**Calculated formation energy and mean nearest-neighbour distance of crystals of space group P4/mbm**

This page collects calculated formation energy and mean nearest-neighbour distance for 14 crystals of space group P4/mbm. The calculations used PET-OMat-S as implemented in UPET 0.3.1.

| crystal | formation energy (eV/atom) | mean nearest-neighbour distance (Å) |
|---|---|---|
| LuB2C2 | -0.4788 | 1.74 |
| YB2C2 | -0.4998 | 1.76 |
| Nb2CrB2 | -0.6182 | 2.19 |
| Hf3C2 | -0.3451 | 2.37 |
| Hf3Si2 | -0.8001 | 2.63 |
| Zr2InNi2 | -0.5160 | 2.66 |
| Ga5Mo2 | -0.0907 | 2.69 |
| Hf3Ge2 | -0.6946 | 2.71 |
| Zr3Ga2 | -0.5473 | 2.73 |
| Lu2Pd2Si | -0.7893 | 2.74 |
| Ta3Cd2 | 0.6660 | 2.76 |
| Y2AgGe2 | -0.7315 | 2.76 |
| Zr2InAu2 | -0.5083 | 2.82 |
| La2InNi2 | -0.4526 | 2.83 |

In this set, the mean nearest-neighbour distance does not follow the formation energy in any clear way. At the two ends of the formation energy range are Ta3Cd2, with 0.6660 eV/atom, and Hf3Si2, with -0.8001 eV/atom. Down the group, the formation energy goes up at some steps and down at others (Hf3C2 -0.3451 eV/atom, Hf3Si2 -0.8001 eV/atom, Hf3Ge2 -0.6946 eV/atom).